This table reports calculated band gaps for 13 crystals that contain caesium. The calculations were made with G0W0@LDA in ABINIT. The geometry of each crystal comes from a prior relaxation with r2SCAN. The mean atomic mass is fixed by the formula of each crystal and is therefore not a calculated result.

```
crystal                     band gap (eV)  mean atomic mass (u)
CsBr (CsCl type)                    6.538                 106.4
CsCaBr3 (cubic perovskite)          6.424                  82.5
CsLi3S2 (P-3m1)                     4.418                  36.3
CsCdCl3 (cubic perovskite)          3.582                  70.3
CsPbCl3 (cubic perovskite)          3.398                  89.3
CsNaSe (half-Heusler)               2.623                  78.3
CsGeBr2Cl (Cm)                      2.588                  80.2
CsGeBr3 (R3m)                       2.288                  89.1
CsPbI2Br (P4/mmm)                   2.266                 134.8
Cs2PtC2 (P-3m1)                     1.911                  97.0
CsK2Sb (Heusler)                    1.508                  83.2
CsLi2Sb (Heusler)                   1.250                  67.1
CsGeI3 (cubic perovskite)           1.065                 117.2
```

No clear trend links the band gaps in the table to the mean atomic masses.